Data set: electron affinity and band gap of films with (100) faces

What follows is a table of electron affinity and band gap for 9 films with (100) faces, computed with VASP 6.6.1 at the vdW-DF-cx level. The calculations start from crystal structures that had previously been relaxed with PBEsol.

| crystal | crystal structure | film | electron affinity (eV) | band gap (eV) |
|---|---|---|---|---|
| CsCNO(100) | Pnma | 11.7 Å | 1.9 | 4.0 |
| ZrO2(100) | P4_2/nmc | 5.4 Å | 2.3 | 2.5 |
| YSc2In3N6(100) | – | 10 Å, Y at the surface | 3.3 | 0.3 |
| SiSn(100) | Imm2 | 8.4 Å, H-capped | 3.5 | 1.1 |
| HfTiO4(100) | Pmn2_1 | 5.8 Å | 3.6 | 4.1 |
| KLaTi2O6(100) | I-42m | 10.9 Å | 3.8 | 2.4 |
| SiO2(100) | rutile | 10.5 Å | 4.0 | 4.8 |
| SnPb2TeSe2(100) | Imm2 | 8.7 Å | 4.0 | 0.5 |
| SnSiO4(100) | P-42_1m | 8.9 Å | 5.8 | 2.0 |

Of all entries, SnSiO4(100) has the largest electron affinity, at 5.8 eV, while CsCNO(100) has the smallest electron affinity, at 1.9 eV. The band gaps do not follow the electron affinities in any clear way across this set. Taken together, the 3 crystals in the table that contain silicon reach a mean electron affinity of 4.4 eV, while the others average 3.1 eV.